# Selected crystals that contain oxygen and their calculated density and effective hole mass

Listed below are 19 crystals that contain oxygen together with their density and effective hole mass. These quantities were computed with AM05, and the calculations were run in SIESTA.

\begin{tabular}{lrrr}
\hline
crystal & structure & density (g/cm³) & hole mass (mₑ) \\
\hline
MgIn2O4 & spinel & 5.7 & 1.476 \\
PbTiO3 & Amm2 & 8.1 & 0.445 \\
Rb2KTaNb2O9 & P3m1 & 6.1 & 1.606 \\
TiPbSeO2 & P4mm & 6.9 & 0.561 \\
NaAgAu2O2 & Cmme & 8.6 & 0.444 \\
Li2HfMoO6 & R3 & 5.6 & 2.622 \\
Mg4ZnHgO6 & P-3m1 & 6.2 & 1.159 \\
Zn5CdO6 & Cm & 5.9 & 0.388 \\
Mg3Zn5O8 & Pm & 4.6 & 0.738 \\
AlGaIn2O6 & R3 & 6.3 & 1.918 \\
Cu8SeSO2 & F-43m & 5.5 & 0.436 \\
Mg4ZnCdO6 & P-3m1 & 5.0 & 1.167 \\
BaSr2Hf3O9 & P4/mmm & 7.8 & 1.272 \\
PbTiO3 & P4mm & 8.0 & 0.457 \\
KLaZrTiO6 & I-4 & 5.4 & 1.241 \\
SnSiO4 & Pnc2 & 5.9 & 1.874 \\
ScAlBi2O6 & P-6m2 & 7.0 & 1.408 \\
SrCaO2 & R-3m & 4.3 & 0.815 \\
Cd4SiGeO8 & P3m1 & 5.9 & 1.426 \\
\hline
\end{tabular}

The values given here reveal no systematic dependence of the density on the effective hole mass.